**Calculated values of maximum shift of a host atom and outward shift of the neighbours across point defects in crystals that contain nitrogen**

The data set covers 9 point defects in crystals that contain nitrogen. For each of them the maximum shift of a host atom and outward shift of the neighbours were calculated in UPET with PET-OMat-S+D3(BJ), and the results are listed in the table.

\begin{tabular}{lrrrr}
\hline
crystal & crystal structure & defect & max. shift of a host atom (Å) & mean outward shift of neighbours (Å) \\
\hline
Si3N4 & P6\_3/m & Si vacancy, cell of 27 atoms & 0.16 & 0.1 \\
Si2GeN4 & I-42d & Si-on-Ge antisite, cell of 28 atoms & 0.09 & -0.1 \\
Sc4AlN5 & I4/m & N vacancy (next to 1 Al and 5 Sc), cell of 29 atoms & 0.10 & 0.1 \\
Si3Ge2SnN8 & Pm & N vacancy (site 8 of 8), cell of 27 atoms & 0.31 & -0.1 \\
Ga5In3N8 & P3m1 & In-on-Ga antisite (site 5 of 5), cell of 48 atoms & 0.17 & 0.2 \\
Ge3N4 & P31c & Ge vacancy (site 1 of 2), cell of 27 atoms & 0.32 & 0.0 \\
Si3Ge3N8 & Pm & Ge vacancy (site 2 of 3), cell of 41 atoms & 0.16 & 0.0 \\
InN & wurtzite & In vacancy, cell of 35 atoms & 0.22 & 0.2 \\
YSc5N6 & P2/m & N vacancy (site 2 of 4), cell of 23 atoms & 0.08 & 0.1 \\
\hline
\end{tabular}

The maximum shift of a host atom ranges from 0.08 Å for the N vacancy in YSc5N6 up to 0.32 Å for the Ge vacancy in Ge3N4. There is no evident connection between the outward shift of the neighbours and the maximum shift of a host atom of the crystals listed here.